Calculated defect formation energy and gap between filled and empty levels of point defects in crystals that contain titanium

Using GPAW 26.7.0 and PBE, we calculated the defect formation energy and gap between filled and empty levels of 15 point defects in crystals that contain titanium, and the table that follows lists them for each crystal.

| crystal | crystal structure | defect | defect formation energy (eV) | gap between filled and empty levels (eV) |
|---|---|---|---|---|
| HfTiSn2S8 | C2/m | S vacancy (next to 2 Sn and 1 Ti), cell of 23 atoms | 0.882 | 0.000 |
| BaTiTe2H2 | Pmm2 | H vacancy (2-fold site), +0.75% biaxial strain in the (100) plane, cell of 23 atoms | −0.189 | 0.000 |
| TiSiC2 | R3m | Si-on-Ti antisite, cell of 28 atoms | 0.056 | 1.438 |
| SrTiO3 | Amm2 | Ti vacancy, cell of 29 atoms | 14.754 | 0.000 |
| TiTeS | – | Ti-on-Te antisite, sheet, cell of 36 atoms | 2.576 | 0.000 |
| HfTi2GeO8 | P2/m | Ge-on-Ti antisite, cell of 24 atoms | 4.435 | 1.740 |
| ZrHfTi2O8 | I-4 | O vacancy (site 2 of 2), cell of 23 atoms | 5.403 | 0.509 |
| HfTiSi2O8 | Cmmm | O vacancy (next to 1 Hf, 1 O and 2 Si), cell of 23 atoms | 4.517 | 0.208 |
| ZrTi2Pb3O9 | Cmm2 | O vacancy (next to 2 Ti), cell of 29 atoms | 4.622 | 0.848 |
| TiO2 | Pnma | O vacancy (3-fold site), cell of 23 atoms | 0.480 | 0.211 |
| Ti2NiPtSi2 | Pmc2_1 | Ti-on-Pt antisite, cell of 24 atoms | 1.712 | 0.000 |
| ZrTiPb2O6 | P4mm | Pb vacancy, cell of 29 atoms | 3.858 | 0.713 |
| HfTiO4 | P2_1 | O vacancy (site 4 of 4), cell of 23 atoms | 4.951 | 0.045 |
| Ti2SnPb3O9 | Pm | Pb vacancy (site 3 of 3), cell of 29 atoms | 3.683 | 0.628 |
| Hf3TiSe8 | – | Se-on-Hf antisite, sheet, cell of 36 atoms | 4.737 | 0.381 |

The gap between filled and empty levels and the defect formation energy do not appear to be related in any clear way for these crystals. The defect formation energy ranges from −0.189 eV for the H vacancy in BaTiTe2H2 up to 14.754 eV for the Ti vacancy in SrTiO3.

Each defect is neutral, and its energy is given relative to atoms exchanged with the pure elements.